For 14 crystals that contain germanium, bulk modulus, elastic constant C33 and maximum zone-centre phonon frequency without LO shift were calculated with LDA, using CP2K. The table gives the results.

\begin{tabular}{lrrr}
\hline
crystal & bulk modulus (GPa) & C33 (GPa) & max. phonon at Γ, no LO shift (cm⁻¹) \\
\hline
Cr3Ge2 (P-6m2) & 211 & 397.12 & 398.3 \\
ZrGeO4 (I-4m2) & 190 & 273.35 & 747.0 \\
Si5Ge (P3m1) & 93 & 196.13 & 511.4 \\
GeSn2C (R3m) & 78 & 180.10 & 542.1 \\
Ge4Sn (I-4m2) & 64 & 108.98 & 277.7 \\
Ge2TeSe (P4/mmm) & 63 & 185.12 & 101.8 \\
Al2GeSe (I-42d) & 63 & 97.70 & 391.6 \\
SiGe2Pb (P3m1) & 62 & 143.04 & 366.8 \\
Ge5Pb (I-4m2) & 61 & 101.28 & 266.0 \\
Ge2Sn2TeSe3 (P4/mmm) & 61 & 162.23 & 146.9 \\
In2GeTe3S (R3m) & 44 & 49.33 & 209.2 \\
SiGeS4 (P-4m2) & 41 & 35.38 & 631.7 \\
GeSnSeS (P3m1) & 32 & 40.92 & 268.6 \\
LaYGeI2 (R3m) & 28 & 34.54 & 204.8 \\
\hline
\end{tabular}

As a rule, where the bulk modulus is higher, the elastic constant C33 is higher too. Against the trend, Al2GeSe has a higher bulk modulus than Ge2Sn2TeSe3, 63 GPa against 61 GPa, and an elastic constant C33 that is lower, 97.70 GPa against 162.23 GPa.